### Computed mean nearest-neighbour distance and density of crystals that contain antimony

We calculated mean nearest-neighbour distance and density for 19 crystals that contain antimony. The method was PBEsol. The program was VASP 6.6.1. The results are listed below. Mean atomic masses were not calculated by the method. They are taken from the formula.

| crystal | mean atomic mass (u) | mean nearest-neighbour distance (Å) | density (g/cm³) |
|---|---|---|---|
| Na2LiSb (Heusler) | 43.7 | 3.150 | 3.0 |
| SrCaMg4Sb4 (C2/m) | 71.2 | 2.931 | 4.1 |
| Al5InSb2As4 (C222) | 66.1 | 2.521 | 4.3 |
| MgGeSbAs (Ama2) | 73.4 | 2.535 | 4.4 |
| AlIn2Sb2P (Cm) | 88.5 | 2.535 | 5.0 |
| AlGaSbN (Pmc2_1) | 58.1 | 2.125 | 5.3 |
| Al2In5Sb7 (R3m) | 105.7 | 2.759 | 5.3 |
| In6SbAs3P2 (Cm) | 91.4 | 2.598 | 5.4 |
| Li2CuSb (Heusler) | 49.8 | 2.706 | 5.4 |
| Ga3Sb2As (I-4m2) | 87.9 | 2.565 | 5.5 |
| In2SbAs (Pmn2_1) | 106.6 | 2.681 | 5.6 |
| Cd3SbP (Pmm2) | 98.0 | 2.712 | 6.2 |
| GaHgSbS (R3m) | 106.0 | 2.465 | 6.5 |
| Li2PbBiSb (P4mm) | 110.4 | 2.908 | 6.6 |
| In2SbP (R-3m) | 95.6 | 2.810 | 6.7 |
| Sc2NbVGa4Sb4 (C222) | 83.3 | 2.748 | 7.3 |
| Ni3AgSn2Sb (Cm) | 91.9 | 2.527 | 9.0 |
| Cu3Ag3SnSb (Pmm2) | 94.3 | 2.752 | 9.6 |
| BiSb (CsCl type) | 165.4 | 3.318 | 9.8 |

The mean nearest-neighbour distance ranges from 2.125 Å for AlGaSbN to 3.318 Å for BiSb. No clear trend links mean nearest-neighbour distance and mean atomic mass in these data. Li2CuSb and In2SbAs share almost the same mean nearest-neighbour distance: 2.706 Å against 2.681 Å. Their mean atomic mass differs clearly: 49.8 u against 106.6 u.

Not every crystal listed here is known to be synthesizable. Some are hypothetical.